Computed band gaps for crystals of three elements

The following table holds band gaps of 8 crystals of three elements, as computed with WC in GPAW. The structures come from an earlier relaxation with r2SCAN, a different method from the one used here. Unlike the other columns, the mean atomic mass is read off the formula rather than computed.

| crystal | mean atomic mass (u) | band gap (eV) |
|---|---|---|
| NaAgO (I4/mmm) | 48.95 | 1.3 |
| MgZn2Te3 (P3m1) | 89.64 | 1.2 |
| Nb6AlGa (Pm-3) | 81.77 | 0.0 |
| Ga2SbP (Pmm2) | 73.05 | 0.2 |
| Si2GeSb4 (P2_1/m) | 87.98 | 0.0 |
| GaAl3As4 (Pm) | 56.29 | 1.1 |
| Cs2CdCl4 (I4/mmm) | 74.29 | 3.0 |
| TiNb2N3 (P4/mmm) | 45.95 | 0.0 |

We find no clear link between the mean atomic mass and the band gap for these crystals. Ga2SbP matches Cs2CdCl4 closely in mean atomic mass (73.05 u against 74.29 u) but not in band gap, where it has 0.2 eV against 3.0 eV.